The table lists density, volume per atom and lattice parameter b for 6 crystals of space group Pmmm, calculated at the PET-MAD-S 1.6+D3(BJ) level with UPET 0.3.1. The mean atomic mass requires no calculation beyond the formula.

| crystal | density (g/cm³) | volume per atom (Å³) | mean atomic mass (u) | b (Å) |
|---|---|---|---|---|
| BaSrHfTiO6 | 6.898 | 13.176 | 55 | 5.70 |
| YScGaN3 | 5.743 | 11.836 | 41 | 4.66 |
| Zr3GeO8 | 5.487 | 11.962 | 40 | 6.68 |
| YScAlN3 | 4.900 | 11.457 | 34 | 4.61 |
| Cs2SnPbICl5 | 3.966 | 37.511 | 90 | 6.05 |
| Rb2SrSnIBr5 | 3.619 | 41.470 | 90 | 6.12 |

Volume per atom and lattice parameter b tend to increase together across the table. One departure: Cs2SnPbICl5 exceeds Zr3GeO8 in volume per atom (37.511 Å³ against 11.962 Å³), while its lattice parameter b of 6.05 Å is smaller than the 6.68 Å of Zr3GeO8.